## Table of gap between filled and empty levels, distance to the site's neighbours and maximum atomic spin moment for point defects in crystals that contain lithium

None of the values in this table are measured. The gap between filled and empty levels, distance to the site's neighbours and maximum atomic spin moment of these 11 point defects in crystals that contain lithium come from PBEsol calculations carried out in the unnamed code.

| crystal | crystal structure | defect | gap between filled and empty levels (eV) | mean distance to neighbours (Å) | max. spin moment of an atom (μB) |
|---|---|---|---|---|---|
| CsLiMoO4 | F-43m | Co-doped, cell of 28 atoms | 0.00 | 1.8817 | 1.8 |
| Li6BrClO2 | P4/mmm | Mn-doped, cell of 30 atoms | 0.20 | 1.9152 | 2.9 |
| BaLiP | P-62m | Ge-doped, cell of 27 atoms | 0.00 | 3.0179 | 0.2 |
| LiTaO3 | R3c | Zn-doped, cell of 40 atoms | 0.00 | 2.0170 | 0.5 |
| Li2S | antifluorite | Cd-doped, cell of 48 atoms | 0.17 | 2.6875 | 0.2 |
| LiLa2FeO6 | R-3 | Ca-doped, cell of 40 atoms | 0.00 | 2.6033 | 2.2 |
| LiAlO2 | P4_12_12 | Co-doped, cell of 32 atoms | 0.10 | 1.8525 | 2.6 |
| LiVMnO4 | Cmcm | 4.17% N | 0.11 | 1.7848 | 3.8 |
| Li3AsO4 | Pmn2_1 | Cl-doped, cell of 32 atoms | 0.39 | 2.3198 | 0.1 |
| LiNbO3 | R3c | 12.5% K | 0.00 | 2.5035 | 0.7 |
| LiHS | Ama2 | Pb-doped, cell of 48 atoms | 0.42 | 2.8924 | 0.2 |

The maximum atomic spin moment and the gap between filled and empty levels of these crystals do not follow each other in any clear way.